## Minimum direct gap and volume per atom of crystals of space group R-3 that contain oxygen

The table below lists minimum direct gap and volume per atom for 13 crystals of space group R-3 that contain oxygen, all calculated with r2SCAN in VASP.

```json
[
  {"crystal": "AlIn3O6", "minimum direct gap (eV)": 2.37, "volume per atom (Å³)": 11.71},
  {"crystal": "BiSbO3", "minimum direct gap (eV)": 2.94, "volume per atom (Å³)": 15.96},
  {"crystal": "Li6MoO6", "minimum direct gap (eV)": 2.95, "volume per atom (Å³)": 9.70},
  {"crystal": "HfWH2O6", "minimum direct gap (eV)": 2.97, "volume per atom (Å³)": 9.02},
  {"crystal": "CdSiO3", "minimum direct gap (eV)": 3.18, "volume per atom (Å³)": 10.41},
  {"crystal": "LuInO3", "minimum direct gap (eV)": 3.35, "volume per atom (Å³)": 13.29},
  {"crystal": "HfTeH2O6", "minimum direct gap (eV)": 3.75, "volume per atom (Å³)": 9.00},
  {"crystal": "CaSnO3", "minimum direct gap (eV)": 4.06, "volume per atom (Å³)": 13.47},
  {"crystal": "La4ZrSi2O12", "minimum direct gap (eV)": 4.37, "volume per atom (Å³)": 11.83},
  {"crystal": "MgSnB2O6", "minimum direct gap (eV)": 4.76, "volume per atom (Å³)": 9.58},
  {"crystal": "BaSnB2O6", "minimum direct gap (eV)": 4.77, "volume per atom (Å³)": 13.02},
  {"crystal": "CaSnB2O6", "minimum direct gap (eV)": 5.08, "volume per atom (Å³)": 11.07},
  {"crystal": "SrSnB2O6", "minimum direct gap (eV)": 5.14, "volume per atom (Å³)": 11.97}
]
```

We see no clear connection between volume per atom and minimum direct gap for these crystals. Swapping one element for the next one down its group doesn't change the minimum direct gap consistently: MgSnB2O6 4.76 eV, CaSnB2O6 5.08 eV, SrSnB2O6 5.14 eV, BaSnB2O6 4.77 eV. With volume per atom values of 9.70 Å³ and 9.58 Å³, Li6MoO6 and MgSnB2O6 are almost level, yet their minimum direct gaps differ clearly (2.95 eV against 4.76 eV). The minimum direct gap runs from 2.37 eV for AlIn3O6 up to 5.14 eV for SrSnB2O6.